The formation energy, Young's modulus and bulk modulus of selected crystals of space group R3m, as calculated

The table below collects the formation energy, Young's modulus and bulk modulus for 7 crystals of space group R3m. Every value comes from a PBEsol calculation carried out in VASP.

| crystal | formation energy (eV/atom) | Young's modulus (GPa) | bulk modulus (GPa) |
|---|---|---|---|
| AgNO3 | -0.304 | 15 | 43 |
| Cd5Te4Se | -0.403 | 38 | 45 |
| Ga4In3Sb7 | -0.075 | 62 | 47 |
| BiSb7 | 0.009 | 63 | 43 |
| Zn5Te3Se2 | -0.481 | 66 | 55 |
| MgZnCd2O4 | -1.508 | 73 | 113 |
| TiWN | -0.839 | 238 | 273 |

The bulk moduli and formation energies in the table broadly move in opposite directions, so that a crystal with a higher bulk modulus usually has a lower formation energy. An example that runs the other way is Ga4In3Sb7, whose bulk modulus of 47 GPa is higher than the 43 GPa of AgNO3, while its formation energy, -0.075 eV/atom, is higher than the -0.304 eV/atom found for AgNO3. Among the crystals listed, the highest formation energy belongs to BiSb7 (0.009 eV/atom) and the lowest formation energy to MgZnCd2O4 (-1.508 eV/atom).